Computed band gap, density and minimum optical phonon frequency of crystals of space group I-4

Here you find 14 crystals of space group I-4. For each of them, the band gap, density and minimum optical phonon frequency were calculated with PBEsol in SIESTA 5.4.2, and the table shows the results.

\begin{tabular}{lrrr}
\hline
crystal & band gap (eV) & density (g/cm³) & min. optical phonon at Γ (cm⁻¹) \\
\hline
BiPS4 & 0.86 & 4.41 & 42.49 \\
TiSnS4 & 0.76 & 3.27 & 72.89 \\
CdHg4Te4Se & 0.00 & 7.66 & 29.85 \\
AlPSe4 & 1.01 & 4.03 & 59.33 \\
Ga2CdSe4 & 1.36 & 5.34 & 63.50 \\
HfTiS4 & 1.50 & 3.84 & 78.86 \\
ZnHg4Te4Se & 0.00 & 7.73 & 32.37 \\
NiCu2PbS4 & 0.00 & 5.59 & 68.22 \\
VBS4 & 0.50 & 2.71 & 70.78 \\
ScPS4 & 1.17 & 2.68 & 101.98 \\
Ga2HgSe4 & 1.00 & 6.19 & 56.19 \\
BPO4 & 7.52 & 2.87 & 246.05 \\
ZnCdCl4 & 3.51 & 3.23 & 50.32 \\
ZnAg2SnS4 & 0.45 & 4.83 & 27.54 \\
\hline
\end{tabular}

The minimum optical phonon frequency ranges from 27.54 cm⁻¹ for ZnAg2SnS4 to 246.05 cm⁻¹ for BPO4. On the whole, the density falls as the minimum optical phonon frequency rises: where the minimum optical phonon frequency is higher, the density is mostly lower. Not every pair fits. Take NiCu2PbS4 (minimum optical phonon frequency 68.22 cm⁻¹, density 5.59 g/cm³) and ZnCdCl4 (minimum optical phonon frequency 50.32 cm⁻¹, density 3.23 g/cm³): NiCu2PbS4 has the higher minimum optical phonon frequency, yet its density is higher. The 4 crystals that contain phosphorus have a mean minimum optical phonon frequency of 112.46 cm⁻¹, the others one of 55.05 cm⁻¹.